This table holds 9 point defects in crystals that contain titanium. For each one it gives the density of states near the Fermi level and distance to the site's neighbours, as calculated with PBE in VASP.

| crystal | crystal structure | defect | DOS within 0.4 eV of the Fermi level (states/eV per atom) | mean distance to neighbours (Å) |
|---|---|---|---|---|
| Ti2Al3Cu | Cm | 5.56% Zn | 0.743 | 2.792 |
| TiNiSi2 | P4/mmm | Co-doped, cell of 32 atoms | 0.543 | 2.608 |
| TiMo3N2 | Imm2 | 6.67% In | 0.511 | 2.328 |
| ZrTi2N3 | Immm | Mo-doped, cell of 30 atoms | 0.428 | 2.214 |
| TiSi2 | Fddd | 6.25% Ga | 0.404 | 2.713 |
| HfTiBN | R3m | 25% Se | 0.372 | 2.486 |
| Ti2CN | P4/mmm | Nb-doped, cell of 32 atoms | 0.321 | 2.178 |
| TiTaNbAl9 | Fmm2 | 11.1% In | 0.279 | 2.888 |
| TiO | P-62m | Bi-doped, cell of 36 atoms | 0.246 | 2.382 |

The distance to the site's neighbours ranges from 2.178 Å for Nb-doped Ti2CN to 2.888 Å for TiTaNbAl9 with 11.1% In. We see no clear link between the density of states near the Fermi level and the distance to the site's neighbours in these data. Split the table in two. The 4 crystals that contain nitrogen have a mean distance to the site's neighbours of 2.301 Å. The remaining ones average 2.677 Å.